# Effective electron mass, band gap and mean nearest-neighbour distance computed for single layers

Listed below are the effective electron mass, band gap and mean nearest-neighbour distance of 7 single layers, as calculated using PBE and the SIESTA code.

\begin{tabular}{lrrr}
\hline
crystal & electron mass (mₑ) & band gap (eV) & mean nearest-neighbour distance (Å) \\
\hline
SiF4 & 0.8 & 6.467 & 1.698 \\
BiCl3 & 0.9 & 3.297 & 2.780 \\
Sn4SeS7 & 0.4 & 1.317 & 2.634 \\
ScSbTeSe2 & 0.2 & 1.272 & 2.836 \\
MoTeSe & 0.6 & 1.226 & 2.643 \\
PbBi2Te4 & 0.1 & 1.121 & 3.175 \\
Ge4SeS7 & 0.3 & 0.496 & 2.466 \\
\hline
\end{tabular}

The largest band gap in the table is that of SiF4, at 6.467 eV, whereas Ge4SeS7, at 0.496 eV, has the smallest. The data suggest that the band gap is generally larger in crystals whose effective electron mass is larger. One departure from the trend involves BiCl3 and SiF4: BiCl3 has the larger effective electron mass of the two (0.9 mₑ versus 0.8 mₑ) but the smaller band gap (3.297 eV versus 6.467 eV). Separating the 4 crystals that contain selenium from the others gives mean values of the band gap of 1.078 eV and 3.628 eV, respectively.